Crystals that contain copper: elastic constant C11, density of states near the Fermi level and elastic constant C33

The following table gives calculated values of elastic constant C11, density of states near the Fermi level and elastic constant C33 for 9 crystals that contain copper. All calculations used PBEsol and were run in the unnamed plane-wave code.

```
crystal     structure  C11 (GPa)  DOS within 0.2 eV of the Fermi level (states/eV per atom)  C33 (GPa)
CaCu2          I4/mmm         85                                                       0.43     108.84
CuAgSn            R3m        104                                                       0.33     145.90
TiTaCu2        P4/mmm        198                                                       1.05     191.41
NbCu6Mo        P4/mmm        316                                                       0.42     214.59
ZnCdCu2O4      P4/mmm        217                                                       0.49     216.64
NbCu2Ir        P4/mmm        295                                                       0.95     226.20
InCu6Sn         P-6m2        168                                                       0.30     227.74
Al4Co2CuRu     I4/mmm        320                                                       0.36     236.69
ZrCuN2           P3m1        335                                                       0.93     343.17
```

A higher elastic constant C11 mostly goes with a higher elastic constant C33 in this table. Compare NbCu6Mo and InCu6Sn: the elastic constant C11 is 316 GPa for NbCu6Mo and 168 GPa for InCu6Sn, so NbCu6Mo has the higher elastic constant C11. Its elastic constant C33, however, is lower: 214.59 GPa against 227.74 GPa.